### Calculated mean nearest-neighbour distance and elastic constant C44 for crystals of three elements

This page collects 11 crystals of three elements together with their mean nearest-neighbour distance and elastic constant C44, which we calculated with PBEsol+D3 using SIESTA 5.4.2.

| crystal | mean nearest-neighbour distance (Å) | C44 (GPa) |
|---|---|---|
| KPbF3 (cubic perovskite) | 2.56 | 2.3 |
| MgZnSe2 (P3m1) | 2.48 | 12.3 |
| In2SeS (P6_3mc) | 2.59 | 13.1 |
| MgCdS2 (R3m) | 2.46 | 13.9 |
| Mg3H4O5 (P-3m1) | 1.35 | 28.9 |
| Li4NF (I4_1/a) | 1.91 | 30.7 |
| Zn3Te2S (I-4m2) | 2.47 | 32.0 |
| LiInS2 (R-3m) | 2.63 | 38.8 |
| BiSbSe3 (R3m) | 2.87 | 43.5 |
| Ga3BAs4 (P-43m) | 2.26 | 64.3 |
| MgBe2N2 (P-3m1) | 1.85 | 194.7 |

We could not find any clear connection between the mean nearest-neighbour distance and the elastic constant C44 in these crystals. Of all the crystals in the table, MgBe2N2 has the highest elastic constant C44 at 194.7 GPa, while KPbF3 has the lowest at 2.3 GPa.